This table holds 16 films that contain tin. The ionisation energy and minimum direct gap shown for each were calculated with HSE06 in VASP 6.6.1. I took crystal structures that had already been relaxed with PBEsol.

```
crystal	crystal structure	film	ionisation energy (eV)	minimum direct gap (eV)
BeSnSb2(110)	–	11 Å, Sb at the surface	4.83	0.7
Ge4SnTe2S3(11-20)	R3m	6.0 Å	4.84	0.9
Ge4SnTe4Se(11-20)	R3m	8.4 Å	4.86	1.1
SiSn(100)	Imm2	8.4 Å, H-capped	4.92	1.7
Sn2PbSe3(11-20)	P-3m1	4.2 Å	5.06	1.9
Si2GeSn(11-20)	R3m	6.1 Å, H-capped	5.13	2.1
Sn2PbSe2S(10-10)	P-3m1	7.3 Å	5.20	1.0
Sn2PbS3(11-20)	P-3m1	4.1 Å	5.20	2.2
GeSn(110)	zinc blende	4.3 Å, H-capped	5.28	2.6
Si5Sn(11-20)	P3m1	4.0 Å, H-capped	5.52	2.8
Sn3N4(10-10)	P6_3/m	7.6 Å	6.43	0.9
Cd2SnO4(010)	–	10 Å, Cd at the surface	6.91	2.1
SnPbF4(001)	–	8 Å, Sn at the surface	7.09	5.2
MgSnO3(11-20)	R-3	10.6 Å	7.91	2.9
GeSnO4(001)	–	8 Å, O at the surface	8.52	2.5
SnSiO4(110)	C222_1	15.3 Å	9.56	4.5
```

On the whole, minimum direct gap rises with ionisation energy in this table, though not in every case. Among the exceptions I count Sn3N4(10-10) and Si2GeSn(11-20). Here the crystal with the higher ionisation energy, Sn3N4(10-10) (6.43 eV against 5.13 eV), has the smaller minimum direct gap (0.9 eV against 2.1 eV). Of all entries, SnSiO4(110) has the highest ionisation energy, at 9.56 eV, and BeSnSb2(110) the lowest, at 4.83 eV.